Results for crystals that contain oxygen: mean nearest-neighbour distance and minimum direct gap

The mean nearest-neighbour distance and minimum direct gap of 10 crystals that contain oxygen are listed below. They were computed with CP2K, using PBE+D4. The column with the mean atomic mass is not a computed result. It is derived from the formula.

| crystal | structure | mean nearest-neighbour distance (Å) | minimum direct gap (eV) | mean atomic mass (u) |
|---|---|---|---|---|
| BaO | rock salt | 2.7810 | 2.0 | 77 |
| BaBiIO2 | Cmcm | 2.6102 | 3.2 | 101 |
| CuSbSeO | R3m | 2.2964 | 1.0 | 70 |
| Zn4Se3O | P-43m | 2.2116 | 0.3 | 64 |
| Mg3ZnO4 | Pm-3m | 2.1383 | 3.2 | 25 |
| GaAgO2 | P6_3/mmc | 2.0350 | 1.7 | 52 |
| MgZnO2 | R3m | 1.9929 | 1.5 | 30 |
| MgZnO2 | P-4m2 | 1.9917 | 1.8 | 30 |
| LuGaO3 | Cm | 1.8984 | 2.6 | 59 |
| LuPO4 | P6_222 | 1.6659 | 5.5 | 45 |

Of all crystals in the table, BaO has the largest mean nearest-neighbour distance, at 2.7810 Å. The smallest mean nearest-neighbour distance belongs to LuPO4, at 1.6659 Å. In most cases, a larger mean nearest-neighbour distance goes with a higher mean atomic mass. The tendency fails for Mg3ZnO4 and LuGaO3. Of the two, Mg3ZnO4 has the larger mean nearest-neighbour distance, with 2.1383 Å against 1.8984 Å. But the mean atomic mass of Mg3ZnO4 is lower: 25 u against 59 u.